The following table reports the maximum atomic spin moment and gap between filled and empty levels of 13 point defects in crystals that contain sulfur. All values were computed at the HSE06@PBE level with GPAW. Structural relaxation had been carried out beforehand using PBE+D3(BJ).

| crystal | crystal structure | defect | max. spin moment of an atom (μB) | gap between filled and empty levels (eV) |
|---|---|---|---|---|
| Ga3InSe3S | P3m1 | Se-on-In antisite, cell of 32 atoms | 0.26 | 0.4 |
| ZrSn2SeS5 | P3m1 | 2.86% As | 0.17 | 0.6 |
| SbSBr | Pnma | Sb vacancy, cell of 23 atoms | 0.13 | 0.6 |
| BiSBr | Pnma | Sn-doped, cell of 24 atoms | 0.19 | 0.6 |
| Pd3P2S8 | P-3m1 | 11.1% In | 0.17 | 0.6 |
| SeS2 | C2 | Li interstitial, cell of 25 atoms | 0.20 | 0.8 |
| NbS2Cl2 | C2/m | S-on-Cl antisite, cell of 30 atoms | 0.32 | 0.8 |
| Se5S | C2 | Br-doped, cell of 36 atoms | 0.28 | 0.9 |
| Sn2SeS3 | Pm | Sn vacancy (next to 5 S and 1 Se), cell of 23 atoms | 0.26 | 0.9 |
| GaS | P6_3/mmc | S-on-Ga antisite, cell of 32 atoms | 0.28 | 0.9 |
| GaSBr | Pmmn | Te-doped, cell of 24 atoms | 0.34 | 1.1 |
| AlPS4 | P222 | Al vacancy (site 1 of 2), cell of 23 atoms | 0.21 | 1.1 |
| PtSn2S6 | P-3m1 | N-doped, cell of 36 atoms | 0.29 | 1.2 |

For most of the crystals, a larger gap between filled and empty levels goes together with a larger maximum atomic spin moment. Not all crystals follow this pattern. The gap between filled and empty levels is larger for the Al vacancy in AlPS4 (1.1 eV) than for the S-on-Cl antisite in NbS2Cl2 (0.8 eV), whereas the maximum atomic spin moment of the Al vacancy in AlPS4 (0.21 μB) is smaller than that of the S-on-Cl antisite in NbS2Cl2 (0.32 μB). Among the crystals considered, Te-doped GaSBr has the largest maximum atomic spin moment (0.34 μB) and the Sb vacancy in SbSBr the smallest (0.13 μB). The 3 crystals that contain gallium have a mean maximum atomic spin moment of 0.29 μB, compared with 0.22 μB for the remainder.